**Table of band gaps for crystals that contain silver**

The band gaps were calculated for 10 crystals that contain silver. The method is HSE06@PBE. The program is GPAW. The crystal structures were relaxed beforehand with a different method, PBEsol. Mean atomic mass is fixed by the formula. It is not an output of the calculations.

```
crystal         structure  band gap (eV)  mean atomic mass (u)
RbAgCl2            P4/mmm           2.94                  66.1
AgBiO2           P6_3/mmc           1.71                  87.2
ZnAg2C4S4N4          C2/c           4.29                  34.2
AlAgO2               R-3m           2.82                  41.7
RbY2AgF8             P2/m           5.05                  43.6
Rb2AgSb              Cmcm           1.79                 100.1
K2AgBiI6            Fm-3m           1.28                 115.6
AgP2               P2_1/c           1.26                  56.6
Ag2PdBr4           P4/mmm           1.47                  91.7
Li2Ta3NbAg2O12         R3           4.08                  52.9
```

Crystals with a larger band gap mostly have a lower mean atomic mass. The tendency does not hold for Rb2AgSb and AgP2. The band gap of Rb2AgSb is larger (1.79 eV, against 1.26 eV for AgP2). Its mean atomic mass is higher (100.1 u, against 56.6 u).

K2AgBiI6 and AgP2 have nearly the same band gap, 1.28 eV and 1.26 eV. Their mean atomic mass differs clearly: 115.6 u against 56.6 u. The band gap ranges from 1.26 eV for AgP2 to 5.05 eV for RbY2AgF8.